**Calculated band gap and electron affinity of films with (100) faces**

The following band gap and electron affinity of 7 films with (100) faces come from calculations I ran in CP2K with PBEsol. The crystal structures were relaxed beforehand with HSE06.

| crystal | crystal structure | film | band gap (eV) | electron affinity (eV) |
|---|---|---|---|---|
| Cd4HgTe4Se(100) | Imm2 | 9.1 Å | 1.27 | 3.99 |
| Zn2GeSnAs4(100) | I-4 | 14.4 Å | 0.47 | 4.37 |
| TaZn2N3(100) | Cmc2_1 | 4.9 Å | 2.01 | 3.46 |
| CdHg2Se2S(100) | Cmc2_1 | 6.4 Å | 1.55 | 4.23 |
| TeO2(100) | P2_12_12_1 | 4.3 Å | 3.42 | 2.48 |
| ZnCd4Te4Se(100) | I-4m2 | 4.5 Å | 1.87 | 3.51 |
| SrAlGaSe4(100) | P4/nbm | 15.3 Å | 1.89 | 4.25 |

Zn2GeSnAs4(100) has the largest electron affinity in the table, at 4.37 eV, and TeO2(100) the smallest, at 2.48 eV. Where the electron affinity is larger, the band gap tends to be smaller. The tendency does not hold for SrAlGaSe4(100) and Cd4HgTe4Se(100). Although SrAlGaSe4(100) has the larger electron affinity, 4.25 eV compared with 3.99 eV, its band gap of 1.89 eV is larger than the 1.27 eV of Cd4HgTe4Se(100).